Calculations with PBEsol in GPAW 26.7.0 yield the lattice parameter a and longitudinal speed of sound for 7 crystals of space group P-4m2 that contain antimony. These values make up the table.

<table>
<tr><th>crystal</th><th>a (Å)</th><th>longitudinal speed of sound (km/s)</th></tr>
<tr><td>B2SbAs</td><td>3.53</td><td>6.7</td></tr>
<tr><td>Al2SbAs</td><td>4.19</td><td>5.2</td></tr>
<tr><td>Ga2SbAs</td><td>4.18</td><td>4.4</td></tr>
<tr><td>InBSb2</td><td>4.04</td><td>4.1</td></tr>
<tr><td>AlTlSb2</td><td>4.51</td><td>3.4</td></tr>
<tr><td>In3AgSb2Te2</td><td>4.57</td><td>3.4</td></tr>
<tr><td>GaTlSb2</td><td>4.49</td><td>3.3</td></tr>
</table>

The longitudinal speed of sound ranges from 3.3 km/s for GaTlSb2 to 6.7 km/s for B2SbAs. Crystals with a higher longitudinal speed of sound tend to have a smaller lattice parameter a. Compare Al2SbAs with InBSb2. The longitudinal speed of sound is 5.2 km/s for Al2SbAs and 4.1 km/s for InBSb2. The lattice parameter a, however, is 4.19 Å for Al2SbAs and 4.04 Å for InBSb2, so it is larger for Al2SbAs. The 3 crystals that contain arsenic have a mean longitudinal speed of sound of 5.4 km/s. The others average 3.5 km/s. The series B2SbAs 6.7 km/s, Al2SbAs 5.2 km/s, Ga2SbAs 4.4 km/s replaces one element by its heavier homologues. Each replacement lowers the longitudinal speed of sound.